**Calculated distance to the site's neighbours and change in volume per atom for point defects in crystals that contain nickel**

For 7 point defects in crystals that contain nickel the table gives distance to the site's neighbours and change in volume per atom. The numbers were calculated with MACE-MPA-0, run in MACE.

```
crystal,crystal structure,defect,mean distance to neighbours (Å),change in volume (%)
Ni,fcc,12.5% Mn,2.51,2.27
Al2Ni,CdI2 type,5.56% Cd,2.62,1.80
ThInNi,P-62m,11.1% Pt,3.02,1.03
TiCoNiSi6,P3m1,4.17% Ga,2.57,0.60
Fe2Ni5,Immm,10% Co,2.50,0.14
NiO,rock salt,"Al-doped, cell of 32 atoms",1.98,-0.45
MnNiGe,P6_3/mmc,"25% Al, −2% biaxial strain in the (0001) plane",2.31,-1.27
```

- Crystals with a larger distance to the site's neighbours tend to have a larger change in volume per atom as well, though not in every case.
- ThInNi with 11.1% Pt breaks this: its distance to the site's neighbours is larger than that of Ni with 12.5% Mn, 3.02 Å against 2.51 Å, yet its change in volume per atom is smaller, 1.03 % against 2.27 %.
- Same distance to the site's neighbours roughly, 2.51 Å for Ni with 12.5% Mn and 2.50 Å for Fe2Ni5 with 10% Co, but a clear gap in change in volume per atom, 2.27 % against 0.14 %.
- The distance to the site's neighbours spans from Al-doped NiO, at 1.98 Å, to ThInNi with 11.1% Pt, at 3.02 Å.